This table collects calculated densities of states near the Fermi level for 18 crystals that contain molybdenum, obtained with r2SCAN+SOC in the unnamed plane-wave code. The crystal structures were relaxed beforehand with a different method, PBEsol. The column for mean atomic mass is derived from the formula alone.

```
crystal             DOS within 0.2 eV of the Fermi level (states/eV per atom)  mean atomic mass (u)
W6Mo (C2/m)                                                              0.40                   171
TaW2Mo (P2/m)                                                            0.34                   161
ZrHf2MoPb2 (Immm)                                                        0.42                   160
PtMo (Pmma)                                                              0.65                   146
WMo (Cmmm)                                                               0.47                   140
WMo (Imma)                                                               0.46                   140
TaWMo2 (Heusler)                                                         0.44                   139
TaMo2 (Fmmm)                                                             0.48                   124
Ru6WMo (P-6m2)                                                           0.96                   111
AgMo (P2_1/m)                                                            0.49                   102
Ta2Mo2AsP3 (Cm)                                                          0.29                    90
TiRu2Mo (P4/mmm)                                                         0.69                    86
NbMoAs2 (P-3m1)                                                          0.44                    85
WMoN2 (Pmm2)                                                             0.51                    77
NbAlMo (P3m1)                                                            0.47                    72
Hf2TiMoN4 (I4/mmm)                                                       0.56                    70
WMo3C4 (Imm2)                                                            0.18                    65
ReMoS6 (P4/m)                                                            0.34                    59
```

In this table, mean atomic mass and density of states near the Fermi level show no clear relation. The highest density of states near the Fermi level in the table belongs to Ru6WMo (0.96 states/eV per atom), the lowest to WMo3C4 (0.18 states/eV per atom).